**Table of work function and density of states near the Fermi level for a set of films that contain titanium**

The following table gives calculated values for 15 films that contain titanium. The work function and density of states near the Fermi level were computed with PBE, and all runs were performed with Quantum ESPRESSO. Structural relaxation had been carried out in advance with PBEsol, and the resulting geometries were used as given.

```
crystal           crystal structure                     film  work function (eV)  DOS within 0.2 eV of the Fermi level (states/eV per atom)
LuTiN2(110)                  P4/mmm                    8.9 Å               2.205                                                       0.23
Ti3V2C5(001)                      –   11 Å, V at the surface               4.207                                                       0.30
TiN(001)                  rock salt                   16.8 Å               2.864                                                       0.41
TiPd3(111)               Cu3Au type                    6.7 Å               4.895                                                       0.47
TiSi2(001)                     Cmcm                    5.3 Å               4.428                                                       0.51
Ti2NCl(10-10)                 P-3m1                   10.5 Å               3.727                                                       0.54
TiSi(100)                      Pnma                    9.7 Å               2.963                                                       0.56
Ti2N(001)                  I4_1/amd                   13.2 Å               3.559                                                       0.58
TiAl2Ni3(11-20)               P-3m1                    8.2 Å               4.486                                                       0.58
Ti3Mo2N5(11-20)                   –   7 Å, Mo at the surface               4.345                                                       0.67
TiTaSi4(010)                   P2/c                    8.6 Å               4.141                                                       0.67
Ti6HgSn3Pb2(110)                  –   7 Å, Pb at the surface               3.991                                                       0.91
Ti2HgSn(110)                      –   7 Å, Hg at the surface               4.187                                                       1.32
Ti3Ta(10-10)                      –  10 Å, Ta at the surface               4.760                                                       1.56
Ti2Ga(10-10)                      –   8 Å, Ga at the surface               3.869                                                       1.59
```

At the upper end of the range, TiPd3(111) reaches a work function of 4.895 eV. At the lower end stands LuTiN2(110), with 2.205 eV. A comparison of density of states near the Fermi level and work function across the table reveals no clear trend. A distinction can be drawn between the 5 crystals that contain nitrogen, with a mean work function of 3.340 eV, and the rest, with 4.193 eV.